For 8 crystals of three elements, the minimum direct gaps were calculated with PBE0-1/3. The calculations were run in VASP 6.6.1, and the results are collected in the table below. Before these calculations, all structures were relaxed with r2SCAN. The mean atomic mass is determined by the formula and does not depend on the calculations.

```
crystal	minimum direct gap (eV)	mean atomic mass (u)
Mg3ZnO4 (Cmmm)	6.941	25.3
Ca3ZnO4 (Cmmm)	6.121	31.2
Ca2MgS3 (P-3m1)	5.793	33.4
PbTiO3 (P4mm)	5.253	60.6
Sr3ZnO4 (Cmmm)	4.939	49.0
CaCdO2 (P4/nmm)	4.548	46.1
MgCdO2 (P4/nmm)	4.392	42.2
Ca2MgTe3 (P-3m1)	4.316	81.2
```

The mean atomic mass and the minimum direct gap tend to move in opposite directions. The tendency does not hold for PbTiO3 and MgCdO2. Of the two, PbTiO3 has the higher mean atomic mass, at 60.6 u compared with 42.2 u. Its minimum direct gap, however, is larger: 5.253 eV compared with 4.392 eV. The 3 crystals that contain zinc have a mean minimum direct gap of 6.000 eV. For the others, the mean is 4.860 eV.